**Band gaps for crystals that contain lanthanum**

Quantum ESPRESSO 7.5 was used with PBEsol to calculate the band gaps of the 8 crystals that contain lanthanum tabulated below. Geometry relaxation was done separately with r2SCAN, and the resulting structures were used as they stood. The mean atomic mass is not a calculated result. It follows directly from the chemical formula.

| crystal | band gap (eV) | mean atomic mass (u) |
|---|---|---|
| La2MgAu2Sn (P3m1) | 0.00 | 135.8 |
| LaCu2Sn2 (P4/nmm) | 0.00 | 100.7 |
| LaPd (Cmcm) | 0.00 | 122.7 |
| LaAu (Cmcm) | 0.00 | 167.9 |
| LaTa2AlSe8 (C2) | 0.21 | 96.6 |
| LaTa2AlS8 (C2) | 0.73 | 65.4 |
| LaTa2AlO8 (C2) | 3.39 | 54.6 |
| La2O3 (Pbcn) | 3.90 | 65.2 |

On the whole, band gap and mean atomic mass move in opposite directions: where the band gap is larger, the mean atomic mass tends to be lower. One counter-example is La2O3, whose band gap of 3.90 eV is larger than the 3.39 eV of LaTa2AlO8. Even so, its mean atomic mass is higher, at 65.2 u compared with 54.6 u. The entries LaTa2AlO8 3.39 eV, LaTa2AlS8 0.73 eV, LaTa2AlSe8 0.21 eV differ in a single element, taken from successive rows of one group. Going down the group, the band gap decreases each time.

As is usual for PBEsol, the calculated band gaps here are likely to be smaller than measured values.